### Calculated minimum direct gaps of crystals of three elements

This table gives calculated values of minimum direct gaps for 8 crystals of three elements. The calculations were done with MS2 in VASP. The crystal structures used here had already been relaxed with r2SCAN, which is a different method. The mean atomic mass is fixed by the formula alone, so it does not depend on the calculations.

```
crystal            mean atomic mass (u)  minimum direct gap (eV)
Ge3Te2Se (P-3m1)                   92.0                      0.3
La3Au3As4 (I-43d)                 130.7                      0.7
Zn3Te2Se (Imm2)                    88.4                      1.3
Au3PS3 (R3c)                      102.6                      2.2
HfSnO4 (Cmmm)                      60.2                      2.7
YVO4 (I4_1/amd)                    34.0                      3.2
Si3Ge3N8 (Pm)                      29.6                      3.7
LiHS (Ama2)                        13.3                      4.1
```

Broadly speaking, where the mean atomic mass is higher, the minimum direct gap is smaller. Compare La3Au3As4 with Ge3Te2Se. Although La3Au3As4 has the higher mean atomic mass of the two (130.7 u and 92.0 u), its minimum direct gap of 0.7 eV is larger than the 0.3 eV of Ge3Te2Se. The minimum direct gap ranges from 0.3 eV for Ge3Te2Se up to 4.1 eV for LiHS.